Gathered in the table are 7 films that contain oxygen, together with their band gap, ionisation energy and electron affinity as calculated with VASP using PBEsol+U. Structural relaxation preceded the calculations and was performed with PBE.

| crystal | crystal structure | film | band gap (eV) | ionisation energy (eV) | electron affinity (eV) |
|---|---|---|---|---|---|
| TiSiO4(010) | Cmmm | 12.7 Å | 1.6 | 7.65 | 6.064 |
| TiSnO4(100) | I-4m2 | 7.8 Å | 2.5 | 7.11 | 4.560 |
| ZnSn2O5(001) | Cmcm | 15.6 Å | 0.7 | 6.60 | 5.874 |
| TiO2(001) | I4_1/amd | 12.1 Å | 1.7 | 6.16 | 4.459 |
| TiWO4(001) | P2_1/c | 9.9 Å | 0.3 | 4.96 | 4.671 |
| MgZnO2(110) | P4/mmm | 8.6 Å | 1.9 | 5.20 | 3.310 |
| VAlO4(100) | I-4m2 | 7.4 Å | 1.6 | 7.96 | 6.347 |

On the whole, the ionisation energy and the electron affinity rise together: where the ionisation energy is higher, the electron affinity is usually larger too. One pair that goes against it is TiO2(001) and TiWO4(001). Although TiO2(001) has the higher ionisation energy, 6.16 eV compared with 4.96 eV, its electron affinity of 4.459 eV is smaller than the 4.671 eV of TiWO4(001). Of the crystals in the table, VAlO4(100) has the highest ionisation energy, at 7.96 eV, while TiWO4(001) has the lowest, at 4.96 eV.